Films that contain silicon: calculated surface energy and mean nearest-neighbour distance

The table below lists the surface energy and mean nearest-neighbour distance of 11 films that contain silicon. I calculated all values with PBEsol in the unnamed code.

```
crystal        crystal structure    film  surface energy (J/m²)  mean nearest-neighbour distance (Å)
OsSi(001)                  P2_13   9.5 Å                  2.997                                 2.37
Ni3Si(311)            Cu3Au type   7.3 Å                  2.669                                 2.32
TiNbSi4(110)                F222   8.3 Å                  2.651                                 2.51
W2SiGe(11-20)              P-6m2   7.8 Å                  2.523                                 2.49
NiPtSi2(010)              Pmc2_1  17.4 Å                  2.326                                 2.31
SiGeO4(100)               Pmn2_1   8.3 Å                  2.263                                 1.75
Hf2SiC(100)               Pmn2_1   9.6 Å                  2.232                                 2.27
ScCuSi(10-10)              P-62m   5.5 Å                  2.078                                 2.52
HfSiC2(11-20)                R3m   4.9 Å                  1.947                                 1.92
Pt2SiGe(010)              Pmc2_1  12.0 Å                  1.935                                 2.41
PdPtSiGe(001)             P2_1/m  18.2 Å                  1.222                                 2.43
```

- The surface energy and the mean nearest-neighbour distance do not appear to be related in any clear way here.
- The mean nearest-neighbour distance ranges from 1.75 Å for SiGeO4(100) to 2.52 Å for ScCuSi(10-10).
- Compare HfSiC2(11-20) with Pt2SiGe(010). With 1.947 J/m² and 1.935 J/m², the two are almost alike in surface energy, yet the mean nearest-neighbour distance is 1.92 Å for HfSiC2(11-20) and 2.41 Å for Pt2SiGe(010).